# Germanium-doped crystals that contain antimony: calculated distance to the site's neighbours and change in volume per atom

What follows is a table of 8 germanium-doped crystals that contain antimony with their distance to the site's neighbours and change in volume per atom, each value calculated with PBE in VASP 6.6.1.

| crystal | crystal structure | defect | mean distance to neighbours (Å) | change in volume (%) |
|---|---|---|---|---|
| Ag3SbSe3 | R3c | Ge-doped, cell of 28 atoms | 2.56 | -2.090 |
| Al2Ga2InSb5 | R3m | Ge-doped, cell of 30 atoms | 2.59 | -1.923 |
| Al4Sb3P | P-43m | Ge-doped, cell of 32 atoms | 2.49 | -1.375 |
| In3SbAs2 | I-4m2 | Ge-doped, cell of 30 atoms | 2.66 | -1.375 |
| Cu4SbAs | P4mm | Ge-doped, cell of 24 atoms | 2.67 | -0.240 |
| RuSbAs | Pmn2_1 | Ge-doped, −1% biaxial strain in the (010) plane, cell of 24 atoms | 2.56 | 0.053 |
| Al2GaIn2Sb5 | R3m | Ge-doped, cell of 30 atoms | 2.78 | 0.658 |
| K2Pb2SbP | P3m1 | Ge-doped, cell of 24 atoms | 2.88 | 0.914 |

The change in volume per atom follows the distance to the site's neighbours fairly well, in the sense that crystals whose distance to the site's neighbours is larger mostly have a larger change in volume per atom too. Not every pair fits, though. Ge-doped In3SbAs2 has a distance to the site's neighbours of 2.66 Å and Ge-doped RuSbAs one of 2.56 Å, so Ge-doped In3SbAs2 is the one with the larger distance to the site's neighbours, and still its change in volume per atom of -1.375 % is smaller than the 0.053 % of Ge-doped RuSbAs. Of all the crystals in the table, Ge-doped K2Pb2SbP has the largest change in volume per atom, at 0.914 %, while Ge-doped Ag3SbSe3 has the smallest, at -2.090 %.